**Computed maximum shift of a host atom and defect formation energy, oxygen interstitials**

Listed below are 13 oxygen interstitials with their maximum shift of a host atom and defect formation energy. All values were calculated with SevenNet-0, using SevenNet.

```
crystal    crystal structure                            defect  max. shift of a host atom (Å)  defect formation energy (eV)
AlGaO3                    Cm  O interstitial, cell of 31 atoms                           0.40                          2.12
Al5Ga3As8               P3m1  O interstitial, cell of 49 atoms                           0.46                         −1.23
ZnCdTe2                P-4m2  O interstitial, cell of 33 atoms                           0.89                         −0.34
LiSiNO                Pca2_1  O interstitial, cell of 33 atoms                           0.40                          1.32
MgHgTeSe                P3m1  O interstitial, cell of 37 atoms                           1.23                         −1.26
AlSb             zinc blende  O interstitial, cell of 55 atoms                           0.59                         −1.54
Si                   diamond  O interstitial, cell of 33 atoms                           0.36                         −2.45
Li2Si2O5                Ccc2  O interstitial, cell of 37 atoms                           0.68                          1.84
SnP                rock salt  O interstitial, cell of 33 atoms                           0.56                         −1.07
NaSb                  P2_1/c  O interstitial, cell of 33 atoms                           0.71                         −2.15
MgO                rock salt  O interstitial, cell of 55 atoms                           0.70                          8.02
CsLiSO4                 P6_3  O interstitial, cell of 29 atoms                           0.68                          1.96
GdPtBi          half-Heusler  O interstitial, cell of 25 atoms                           0.47                         −1.83
```

The defect formation energy ranges from −2.45 eV for the O interstitial in Si to 8.02 eV for the O interstitial in MgO. The defect formation energy and the maximum shift of a host atom appear unrelated across this table.

Only neutral defects are considered. Atoms added or removed are exchanged with the pure elements.